This table contains density and volume per atom of 9 crystals of three elements, computed at the PBE level with VASP. The mean atomic mass was obtained from the formula, not from the calculations.

| crystal | structure | density (g/cm³) | mean atomic mass (u) | volume per atom (Å³) |
|---|---|---|---|---|
| ZrWSe3 | F-43m | 6.91 | 102 | 24.61 |
| Ti3PtGe | P6/mmm | 6.28 | 82 | 21.74 |
| SnPb2O3 | Pm | 7.43 | 97 | 21.64 |
| MgZn4O | P-3m1 | 3.92 | 50 | 21.31 |
| RuBrF2 | P4mm | 5.19 | 55 | 17.53 |
| TbHgB4 | I4/mmm | 6.73 | 67 | 16.56 |
| Al4CoNi3 | Im-3m | 5.92 | 43 | 12.03 |
| BaBe5H10 | P1 | 2.15 | 12 | 9.27 |
| ZnBe2O3 | Cc | 4.27 | 22 | 8.51 |

The volume per atom ranges from 8.51 Å³ for ZnBe2O3 to 24.61 Å³ for ZrWSe3. In general, the volume per atom is larger where the mean atomic mass is higher. An exception is seen for TbHgB4 and MgZn4O: TbHgB4 has the higher mean atomic mass of the two (67 u against 50 u), yet its volume per atom is smaller (16.56 Å³ against 21.31 Å³).